### Computed work function and mean nearest-neighbour distance of films with (001) faces

The table lists work function and mean nearest-neighbour distance for 15 films with (001) faces, all calculated with PBEsol in the unnamed code.

\begin{tabular}{lrrrr}
\hline
crystal & crystal structure & film & work function (eV) & mean nearest-neighbour distance (Å) \\
\hline
ThB12(001) & Fm-3m & 7.6 Å & 5.02 & 1.7613 \\
WO2(001) & rutile & 8.0 Å & 3.61 & 1.9610 \\
Ta4NbC4(001) & I4/m & 6.7 Å & 3.65 & 2.1265 \\
MgCu4P2(001) & – & 9 Å, Mg at the surface & 4.83 & 2.3085 \\
Ga4Ni3(001) & C2/m & 13.7 Å & 4.47 & 2.3764 \\
PdPtSiGe(001) & P2\_1/m & 6.1 Å & 4.48 & 2.4179 \\
Al4Ni3(001) & C2/m & 18.6 Å & 4.80 & 2.4235 \\
ReTeS(001) & F-43m & 15.0 Å & 4.76 & 2.4620 \\
WSi2(001) & I4/mmm & 3.9 Å & 4.52 & 2.5139 \\
V3Cu2(001) & I4/mmm & 13.7 Å & 4.65 & 2.5166 \\
AlCu6Sn(001) & – & 10 Å, Al at the surface & 4.61 & 2.5309 \\
HfPtSi(001) & Pnma & 18.7 Å & 4.25 & 2.5429 \\
ScZr3Hf4Si8(001) & – & 12 Å, Sc at the surface & 3.15 & 2.5439 \\
AlGaPd16(001) & – & 8 Å, Ga at the surface & 5.12 & 2.6550 \\
ThPd(001) & Pnma & 5.8 Å & 3.15 & 2.8095 \\
\hline
\end{tabular}

Mean work function: 4.84 eV for the 3 crystals that contain aluminium, 4.21 eV for all others. For this set, mean nearest-neighbour distance shows no obvious dependence on work function.